**Calculated band gap, layer spacing and mean nearest-neighbour distance for sheets that contain gallium**

The table below lists the band gap, layer spacing and mean nearest-neighbour distance of 12 sheets that contain gallium, calculated with PBE+D3(BJ) in VASP.

```
crystal                               form  band gap (eV)  layer spacing (Å)  mean nearest-neighbour distance (Å)
GaTeCl                            2 layers           2.21               7.21                                2.351
GaSe            parallel, Se over a hollow           1.49               7.96                                2.462
GaInS2        turned 180°, S over a hollow           1.42               7.88                                2.443
Ga2In2TeS3                        2 layers           1.02               8.33                                2.460
GaTe                  parallel, Te over Ga           0.87               8.29                                2.561
GaSbSe2S              parallel, Se over Se           0.50               9.08                                2.627
Ga2Sb4Te3Se6                      2 layers           0.27               9.66                                2.707
GaSbTeSe2                         3 layers           0.00               9.45                                2.763
GaTlTeSe                          3 layers           0.00               8.32                                2.664
ScGaS3         parallel, S over a deeper S           0.00               9.04                                2.340
ScGaO3                            2 layers           0.00               6.95                                1.908
GaSbTe3                           2 layers           0.00               9.75                                2.894
```

There is a broad tendency for the mean nearest-neighbour distance to follow the layer spacing, so that a larger layer spacing mostly comes with a larger mean nearest-neighbour distance. Not every pair follows it, however. For ScGaS3 the layer spacing is 9.04 Å and for GaSe it is 7.96 Å, so ScGaS3 has the larger layer spacing, but its mean nearest-neighbour distance of 2.340 Å is smaller than the 2.462 Å found for GaSe.